Calculations with revTPSS in VASP supply the band gap and mean nearest-neighbour distance of 11 crystals of space group Cm, and these values make up the table below.

| crystal | band gap (eV) | mean nearest-neighbour distance (Å) |
|---|---|---|
| Sc2HfGeO7 | 4.518 | 1.90 |
| Ge3Sn5Pb2 | 0.000 | 2.65 |
| Ga3InAsP3 | 1.050 | 2.39 |
| Ta2NbN3 | 0.000 | 2.22 |
| Y2AlIn3N6 | 0.423 | 2.21 |
| SiGe4Sn5 | 0.000 | 2.55 |
| ScGaIn2N4 | 0.787 | 2.05 |
| SiGe | 0.447 | 2.39 |
| Si2Ge3Sn5 | 0.000 | 2.53 |
| AlIn4SbAs5P | 0.203 | 2.56 |
| Ti8Si5Ge3 | 0.000 | 2.51 |

The mean nearest-neighbour distance and the band gap tend to move in opposite directions: where the mean nearest-neighbour distance is larger, the band gap is mostly smaller. Consider, as a counterexample, AlIn4SbAs5P and Ta2NbN3. The mean nearest-neighbour distance is 2.56 Å for AlIn4SbAs5P and 2.22 Å for Ta2NbN3, whereas the band gap is 0.203 eV and 0.000 eV, so the band gap of AlIn4SbAs5P is larger despite its larger mean nearest-neighbour distance. A second exception is found in Ga3InAsP3 and Y2AlIn3N6: Ga3InAsP3 has the larger mean nearest-neighbour distance (2.39 Å against 2.21 Å), yet its band gap of 1.050 eV is larger than that of Y2AlIn3N6, which is 0.423 eV.